**Calculated maximum atomic spin moment and change in volume per atom of point defects in crystals that contain gallium**

The table lists 7 point defects in crystals that contain gallium with their maximum atomic spin moment and change in volume per atom, calculated with PBE in Quantum ESPRESSO.

<table>
<tr><th>crystal</th><th>crystal structure</th><th>defect</th><th>max. spin moment of an atom (μB)</th><th>change in volume (%)</th></tr>
<tr><td>GaInN2</td><td>Cm</td><td>Fe-doped, cell of 36 atoms</td><td>3.4</td><td>0.130</td></tr>
<tr><td>GaBO3</td><td>R-3c</td><td>4.17% N</td><td>0.4</td><td>0.516</td></tr>
<tr><td>AlGaO3</td><td>R-3</td><td>Pb-doped, cell of 40 atoms</td><td>0.1</td><td>4.675</td></tr>
<tr><td>Ga2InN3</td><td>P6_3mc</td><td>Fe-doped, cell of 36 atoms</td><td>3.4</td><td>0.102</td></tr>
<tr><td>GaAlN2</td><td>R3m</td><td>Pb-doped, cell of 28 atoms</td><td>0.2</td><td>4.289</td></tr>
<tr><td>YGa6InN8</td><td>P-42m</td><td>Co-doped, cell of 32 atoms</td><td>2.5</td><td>-0.209</td></tr>
<tr><td>Al2GaInN4</td><td>Pm</td><td>12.5% C</td><td>0.3</td><td>2.023</td></tr>
</table>

A tendency is seen for the change in volume per atom to be smaller in crystals whose maximum atomic spin moment is larger. Against the tendency, the change in volume per atom of Fe-doped GaInN2 is larger than that of Co-doped YGa6InN8 (0.130 % against -0.209 %), although Fe-doped GaInN2 has the larger maximum atomic spin moment (3.4 μB against 2.5 μB).